# Worked example: surface energy and mean nearest-neighbour distance of films with (111) faces that contain nickel

The table below lists the surface energy and mean nearest-neighbour distance of 7 films with (111) faces that contain nickel, all calculated with EAM in LAMMPS.

```
crystal     crystal structure    film  surface energy (J/m²)  mean nearest-neighbour distance (Å)
NiAu3(111)         Cu3Au type   6.8 Å                    1.0                                2.712
NiAg3(111)         Cu3Au type   4.5 Å                    1.0                                2.655
Al3Ni(111)         Cu3Au type  11.1 Å                    1.3                                2.629
NiCu3(111)         Cu3Au type   8.2 Å                    1.5                                2.518
FeNi3(111)         Cu3Au type  10.2 Å                    1.7                                2.491
Ni(111)                   fcc  22.3 Å                    1.4                                2.486
Fe3Ni(111)         Cu3Au type   8.0 Å                    1.6                                2.446
```

There is a general tendency for the mean nearest-neighbour distance to be smaller in crystals whose surface energy is higher, even if not every pair follows it. A case that runs against it is NiCu3(111), whose surface energy of 1.5 J/m² exceeds the 1.4 J/m² of Ni(111), while its mean nearest-neighbour distance of 2.518 Å is larger than the value for Ni(111), 2.486 Å.